The table holds 6 crystals of the WC type. It lists their degree of spin polarisation near the Fermi level, maximum atomic spin moment and density of states near the Fermi level. VASP 6.6.1 was used to compute these with LAK. All structures had been relaxed with PBEsol before this step.

```
crystal  degree of spin polarisation (%)  max. spin moment of an atom (μB)  DOS within 0.2 eV of the Fermi level (states/eV per atom)
CoPd                                74.7                             2.122                                                      0.857
CoPt                                67.7                             2.147                                                      0.805
HfCr                                26.5                             2.918                                                      0.917
CoAg                                40.9                             2.018                                                      0.388
HfV                                 30.4                             1.489                                                      0.791
TiAu                                 4.3                             0.684                                                      0.506
```

The density of states near the Fermi level ranges from 0.388 states/eV per atom to 0.917 states/eV per atom. The low end is CoAg. The high end is HfCr. The density of states near the Fermi level mostly grows with the maximum atomic spin moment. A few crystals may break this pattern. CoPt and CoPd go against this tendency. CoPt has the larger maximum atomic spin moment, 2.147 μB against 2.122 μB. Yet its density of states near the Fermi level is lower, 0.805 states/eV per atom against 0.857 states/eV per atom.